Crystals that contain aluminium: effective electron mass, formation energy and minimum direct gap

For 10 crystals that contain aluminium we computed the effective electron mass, formation energy and minimum direct gap with PBEsol in CP2K, and the results are collected in the table.

| crystal | structure | electron mass (mₑ) | formation energy (eV/atom) | minimum direct gap (eV) |
|---|---|---|---|---|
| Al6SbAs3P2 | P3m1 | 0.19 | −0.38 | 0.31 |
| Al2GaSbAs2 | I-4m2 | 0.06 | −0.23 | 0.73 |
| Sc2AlIn3N6 | Pmm2 | 0.14 | −0.77 | 1.09 |
| ScAl2GaS6 | R3 | 0.47 | −1.18 | 1.55 |
| ScZnAlO4 | R3m | 0.30 | −2.56 | 2.42 |
| ScAlN2 | R3m | 1.75 | −1.50 | 3.08 |
| LaAlO3 | Imma | 0.51 | −3.35 | 3.64 |
| Al3InO6 | R3 | 0.35 | −2.64 | 3.68 |
| YAl2GaO6 | R3 | 0.36 | −2.85 | 3.92 |
| Sc3AlO6 | R3 | 2.35 | −3.46 | 4.49 |

The formation energy and the minimum direct gap broadly run against each other here. Where the formation energy is higher, the minimum direct gap is mostly smaller. An example that breaks the trend is Al2GaSbAs2, which has a higher formation energy than Al6SbAs3P2 (−0.23 eV/atom and −0.38 eV/atom) but a minimum direct gap that is larger (0.73 eV and 0.31 eV). The minimum direct gap spans the range from 0.31 eV for Al6SbAs3P2 to 4.49 eV for Sc3AlO6. For the 5 crystals that contain oxygen, the minimum direct gap averages 3.63 eV, compared with 1.35 eV for all the others.

A word of caution: whether each of these crystals can be made is not something these calculations show. Some exist only on paper.